Values: degree of spin polarisation near the Fermi level and density of 12 crystals of space group P4/mmm, obtained from PBEsol calculations run in VASP.

```
crystal    degree of spin polarisation (%)  density (g/cm³)
Sm2VZnO6                             94.80              7.5
Co2NiAg                              78.58              9.9
CoNi3                                78.34              9.3
SmY                                  69.28              6.2
FeCoNiPt                             58.53             12.8
CoCu6Pt                              57.01             11.2
Al2FeRu                              47.87              7.0
FeNi5PdRe                            34.41             11.5
Fe2PtRu                              32.07             13.3
MnCo3                                26.57              8.8
Ga3Co2Ir                             23.79             11.7
VGe2Pb                                0.85              7.3
```

These data show no clear trend of density with degree of spin polarisation near the Fermi level.